We begin with a table of 11 point defects in crystals that contain oxygen, giving the maximum atomic orbital moment and maximum atomic spin moment of each as calculated with PBEsol+SOC in the program VASP. Before these calculations were made, each structure was relaxed using PBEsol.

| crystal | crystal structure | defect | max. orbital moment of an atom (μB) | max. spin moment of an atom (μB) |
|---|---|---|---|---|
| MgZnO2 | I-42d | Mn-doped, +0.75% biaxial strain in the (001) plane, cell of 32 atoms | 0.00 | 4.3 |
| Al2O3 | C2/m | Ge-doped, cell of 60 atoms | 0.00 | 0.3 |
| La2O3 | P-3m1 | V-doped, cell of 45 atoms | 0.00 | 1.7 |
| CaV2O6 | C2/m | Ti-doped, cell of 27 atoms | 0.00 | 0.4 |
| VO2 | P4_2/mnm | 25% Co | 0.01 | 0.4 |
| BaNiO3 | P6_3mc | Au-doped, cell of 30 atoms | 0.02 | 0.3 |
| Mg2VO4 | spinel | Sc-doped, cell of 28 atoms | 0.02 | 0.8 |
| ZrO2 | P4_2/nmc | Ni-doped, cell of 24 atoms | 0.12 | 2.0 |
| Y2O3 | C2/m | Ta-doped, cell of 45 atoms | 0.12 | 0.8 |
| Ta2NiO6 | P4_2/mnm | Ga-doped, cell of 36 atoms | 0.13 | 1.4 |
| V2NiTe2O10 | P-1 | O vacancy (next to 1 Ni and 2 Te), cell of 29 atoms | 0.15 | 1.5 |

Knowing the maximum atomic orbital moment of a crystal in this table tells us little about its maximum atomic spin moment.